For 14 crystals that contain silver, the minimum optical phonon frequency, density and maximum zone-centre phonon frequency without LO shift were calculated in SevenNet with SevenNet-l3i5, and the table collects the results.

| crystal | min. optical phonon at Γ (cm⁻¹) | density (g/cm³) | max. phonon at Γ, no LO shift (cm⁻¹) |
|---|---|---|---|
| NbAgRu2 (Heusler) | 92 | 10.4 | 211.24 |
| CrAgTe2 (R3m) | 56 | 6.5 | 196.69 |
| Cu2AgGe (Pm) | 55 | 8.7 | 205.99 |
| Al2CuAgO4 (P-6m2) | 54 | 5.5 | 728.68 |
| CuAg2PdSn2 (Immm) | 50 | 8.9 | 158.87 |
| AlCo2Ag2Bi (P3m1) | 49 | 8.8 | 343.00 |
| GaAg6Sb (Pmm2) | 46 | 9.2 | 134.79 |
| Zr4Ti4CdAg3 (I4mm) | 40 | 7.0 | 212.66 |
| InAgS2 (I-42d) | 39 | 4.7 | 295.35 |
| KAgBr2 (P-3m1) | 36 | 4.2 | 130.97 |
| GaFe2Ag4Si (R-3m) | 32 | 8.2 | 184.42 |
| AlCu2Ag (P3m1) | 30 | 7.7 | 262.71 |
| NiCuAgPt (Pmmm) | -56 | 12.5 | 232.55 |
| TiAgRu2 (Heusler) | -94 | 9.7 | 221.95 |

The lowest density in the table belonged to KAgBr2 (4.2 g/cm³), the highest to NiCuAgPt (12.5 g/cm³). The density and the minimum optical phonon frequency did not appear to be related in any clear way here. The phonon frequencies were tabulated with imaginary values given as negative numbers, so a negative entry marked the structure as not stable in this form.